# Crystals of three elements: computed density, volume per atom, Fermi velocity and band gap

Using VASP 6.6.1 at the PBEsol+D3(BJ) level, we obtain the density, volume per atom, Fermi velocity and band gap of 6 crystals of three elements, listed in the table.

```
crystal  structure  density (g/cm³)  volume per atom (Å³)  mean Fermi velocity (×10⁵ m/s)  band gap (eV)
ZnSnN2       P-6m2              6.2                 14.19                            2.97           0.00
LaInN2      P4/mmm              7.6                 15.32                            3.10           0.00
CdSiN2       P-6m2              5.1                 13.74                            4.45           0.00
ZnGeN2       P-6m2              5.6                 12.33                            3.68           0.00
Li2AuSn      F-43m              8.6                 15.87                           10.95           0.00
MgSiN2       P-6m2              2.7                 12.54                            1.78           0.00
```

The density spans from 2.7 g/cm³ for MgSiN2 to 8.6 g/cm³ for Li2AuSn. The volume per atom and the density tend to move together: where the volume per atom is larger, the density is usually higher too. CdSiN2 departs from this tendency. Its volume per atom is larger than that of ZnGeN2 (13.74 Å³ against 12.33 Å³), but its density is lower (5.1 g/cm³ against 5.6 g/cm³). We compute the density as mean atomic mass over volume per atom. Taking the mass in u and the volume in Å³, a factor of 1.6605 converts the result to g/cm³.